Listed below are shear modulus, elastic constant C13 and elastic constant C44 of 17 crystals that contain gallium. All values were calculated with r2SCAN using VASP.

```
crystal             shear modulus (GPa)  C13 (GPa)  C44 (GPa)
GaHgSbSe (R3m)                     24.3       30.5      21.80
GaAgHg2Se4 (I-42m)                 15.7       47.4      22.19
GaCdAsSe (R3m)                     28.6       36.5      24.29
BaAlGa (P-6m2)                     28.4       15.8      25.67
GaAlSb2 (P3m1)                     32.9       23.7      26.50
AgGaS2 (P-4m2)                     22.2       58.9      26.53
Ga2InAs3 (P3m1)                    38.2       33.0      35.02
GaAlAs2 (P3m1)                     45.5       31.6      36.78
AlGa5As6 (P3m1)                    47.4       33.0      42.22
GaInAs2 (P-4m2)                    36.6       48.1      46.68
Ga4InAs5 (I-4)                     43.1       49.3      54.86
AlGa4As5 (I-4)                     47.1       51.5      59.87
Al2GaInP4 (P-4m2)                  47.8       61.7      60.87
GaB2As3 (P3m1)                     84.7       40.6      74.91
GaF3 (R-3c)                        52.3       44.5      76.28
GaBP2 (R3m)                        84.8       49.9      78.46
GaBP2 (P-4m2)                      91.2       69.7     107.35
```

- Broadly, shear modulus rises with elastic constant C44.
- An exception is AgGaS2. Its elastic constant C44, 26.53 GPa, is higher than that of GaCdAsSe, 24.29 GPa, but its shear modulus, 22.2 GPa, is lower than the 28.6 GPa of GaCdAsSe.
- GaInAs2 and GaAlAs2 are also an exception: GaInAs2 has the higher elastic constant C44 (46.68 GPa against 36.78 GPa), yet its shear modulus is lower (36.6 GPa against 45.5 GPa).
- Split by whether they contain boron, the crystals give mean elastic constants C44 of 86.91 GPa for the 3 that do and 39.97 GPa for the others.

These calculations do not show whether all of these crystals can be made, and some exist only on paper.